For 14 films with (110) faces that contain oxygen, the band gap and mean nearest-neighbour distance were calculated in the unnamed plane-wave code with r2SCAN, and the table collects the results.

```
crystal	crystal structure	film	band gap (eV)	mean nearest-neighbour distance (Å)
Mg2As2O7(110)	C2/m	15.5 Å	4.3	1.74
RuO2(110)	Pa-3	5.1 Å	0.0	1.88
Ag2O3(110)	Fdd2	4.0 Å	0.0	1.98
V2Cd2O7(110)	C2/m	11.1 Å	3.1	1.80
W3SO5(110)	–	10 Å, S at the surface	0.0	2.00
AuO(110)	P2_1/c	7.8 Å	0.0	2.01
NiWO4(110)	P2/c	7.1 Å	1.6	1.86
MgZnO2(110)	P4/mmm	12.7 Å	1.9	2.11
Bi2SeO6(110)	Ccce	10.7 Å	3.2	1.89
ThSiO4(110)	I4_1/amd	5.0 Å	4.4	1.75
Mn2As2O7(110)	C2/m	10.4 Å	1.6	1.76
Li2SiO3(110)	Cmc2_1	9.2 Å	5.0	1.68
IrO2(110)	rutile	16.0 Å	0.0	1.95
In2Ge2O7(110)	C2/m	5.2 Å	2.4	1.82
```

The smallest mean nearest-neighbour distance in the table belonged to Li2SiO3(110) (1.68 Å), the largest to MgZnO2(110) (2.11 Å). Crystals with a larger mean nearest-neighbour distance mostly had a smaller band gap.

This did not hold for MgZnO2(110) and RuO2(110). MgZnO2(110) had a larger mean nearest-neighbour distance (2.11 Å, against 1.88 Å for RuO2(110)), and yet its band gap was larger: 1.9 eV against 0.0 eV. ThSiO4(110) and Mn2As2O7(110) had nearly the same mean nearest-neighbour distance, 1.75 Å and 1.76 Å, but clearly different band gap: 4.4 eV against 1.6 eV.